Calculated mean nearest-neighbour distance and surface energy of films that contain carbon

The table below lists the mean nearest-neighbour distance and surface energy of 17 films that contain carbon, all calculated with PET-OMat-S in UPET 0.3.1.

```
crystal         crystal structure    film  mean nearest-neighbour distance (Å)  surface energy (J/m²)
CaC2(010)                    C2/c   6.1 Å                               1.6703                  0.885
TaSi3C4(11-20)               P3m1   7.8 Å                               1.8693                  2.118
ZrSiC2(11-20)                 R3m   6.6 Å                               1.9273                  1.183
VWC(100)                   Pmn2_1   4.4 Å                               1.9894                  3.300
Si2GeC(100)                Pmn2_1  10.2 Å                               2.0067                  0.966
TiWCN(11-20)                 P3m1   4.4 Å                               2.0352                  2.924
TiC(110)                rock salt   6.1 Å                               2.0378                  3.307
Ge5C(100)                    Imm2   3.8 Å                               2.0930                  0.670
GeC(001)                rock salt  19.5 Å                               2.1566                  0.704
Ta2VC3(001)                  Immm  18.5 Å                               2.1580                  2.941
Ta3Nb2C5(010)                Immm   8.9 Å                               2.1615                  1.149
TaNbC2(110)                P4/mmm   4.4 Å                               2.1702                  1.399
HfTiC(010)                   Cmmm  15.3 Å                               2.1739                  2.082
HfC(110)                rock salt   9.9 Å                               2.2137                  3.321
Zr2TaC3(001)               I4/mmm   6.9 Å                               2.2339                  1.427
Si2Ge2SnC(010)               Imm2   7.7 Å                               2.2468                  0.944
Ta2AlC(10-10)            P6_3/mmc  10.6 Å                               2.3056                  2.843
```

No clear connection between the surface energy and the mean nearest-neighbour distance can be read from these values. The surface energy is highest for HfC(110), at 3.321 J/m², and lowest for Ge5C(100), at 0.670 J/m².